### Values of outward shift of the neighbours and defect formation energy in molybdenum vacancies

Below are calculated outward shift of the neighbours and defect formation energy for 6 molybdenum vacancies. The values come from MACE-MPA-0 calculations run in MACE 0.3.16.

```
crystal,crystal structure,defect,mean outward shift of neighbours (Å),defect formation energy (eV)
WMoSi2Ge2,Amm2,"Mo vacancy, cell of 35 atoms",-0.033,2.332
RuMo3Si8,Cmmm,"Mo vacancy (site 1 of 2), cell of 23 atoms",-0.121,1.853
TaWMo3P5,P3m1,"Mo vacancy (site 1 of 3), cell of 29 atoms",-0.066,1.810
MoGe2,Pnma,"Mo vacancy, cell of 23 atoms",-0.037,1.684
WMo3N4,P-3m1,"Mo vacancy (site 2 of 2), cell of 31 atoms",0.004,0.650
TiNb2MoN4,Pmm2,"Mo vacancy, cell of 31 atoms",0.058,-0.309
```

The outward shift of the neighbours ranges from -0.121 Å for the Mo vacancy in RuMo3Si8 to 0.058 Å for the Mo vacancy in TiNb2MoN4. Where the outward shift of the neighbours is larger, the defect formation energy is usually lower. The Mo vacancy in WMoSi2Ge2 has a larger outward shift of the neighbours than the Mo vacancy in TaWMo3P5, -0.033 Å against -0.066 Å, but a higher defect formation energy, 2.332 eV against 1.810 eV. This runs against the trend.